Films with (0001) faces: mean nearest-neighbour distance and density of states near the Fermi level

Here you will find 10 films with (0001) faces, each with its mean nearest-neighbour distance and density of states near the Fermi level as calculated in VASP at the PBEsol level.

| crystal | crystal structure | film | mean nearest-neighbour distance (Å) | DOS within 0.2 eV of the Fermi level (states/eV per atom) |
|---|---|---|---|---|
| Pd(0001) | hcp | 13.7 Å | 2.719 | 2.29 |
| CoNi2(0001) | – | 12 Å, Co at the surface | 2.422 | 1.47 |
| Zr(0001) | P6/mmm | 8.3 Å | 2.946 | 1.37 |
| NiAgAu(0001) | – | 14 Å, Ni at the surface | 2.698 | 1.30 |
| Fe3Sn(0001) | P6_3/mmc | 4.3 Å | 2.452 | 1.13 |
| Mg3Mn3Ir2(0001) | – | 8 Å, Mg at the surface | 2.438 | 0.99 |
| TaSi2(0001) | P6_422 | 13.1 Å | 2.574 | 0.64 |
| NbSi2(0001) | P6_422 | 17.5 Å | 2.566 | 0.60 |
| CuPd(0001) | – | 8 Å, Pd at the surface | 2.519 | 0.41 |
| AgAu2(0001) | CdI2 type | 7.0 Å | 2.863 | 0.30 |

The density of states near the Fermi level and the mean nearest-neighbour distance vary largely independently of each other across the table. Of all the crystals listed, Zr(0001) comes out with the largest mean nearest-neighbour distance (2.946 Å), while CoNi2(0001) has the smallest (2.422 Å).